## Data brief on crystals that contain oxygen: band gaps

I ran vdW-DF calculations in SIESTA 5.4.2 on 10 crystals that contain oxygen, and the table below collects their band gaps. The geometries come from an earlier relaxation with r2SCAN. I took the mean atomic mass from the formula, not from the calculations.

```
crystal     structure  band gap (eV)  mean atomic mass (u)
Cd4Bi2O        I4/mmm            0.0                 126.2
CsLaPb2O6      P4/mmm            0.0                  78.2
Ba3HfPb2O9     P4/mmm            0.0                  76.6
Ba3Zr2HfO9     P4/mmm            3.3                  61.1
CsLaSn2O6      P4/mmm            0.9                  60.5
VCdO3            Cmcm            0.3                  42.3
KSrGeO3F        P-6m2            2.9                  38.0
YCrO3            Pnma            1.3                  37.8
HfSi2GeO8          P3            4.7                  36.3
TaV3O10            P1            1.8                  35.3
```

As a rule, the band gap is smaller where the mean atomic mass is higher, with some exceptions. Compare Ba3Zr2HfO9 with YCrO3: Ba3Zr2HfO9 has the higher mean atomic mass (61.1 u versus 37.8 u), but a band gap (3.3 eV) that is larger than that of YCrO3 (1.3 eV).

With mean atomic masses of 61.1 u and 60.5 u, Ba3Zr2HfO9 and CsLaSn2O6 are almost alike. Their band gaps, 3.3 eV and 0.9 eV, are not. The 3 crystals that contain hafnium have a mean band gap of 2.7 eV. The others average 1.0 eV.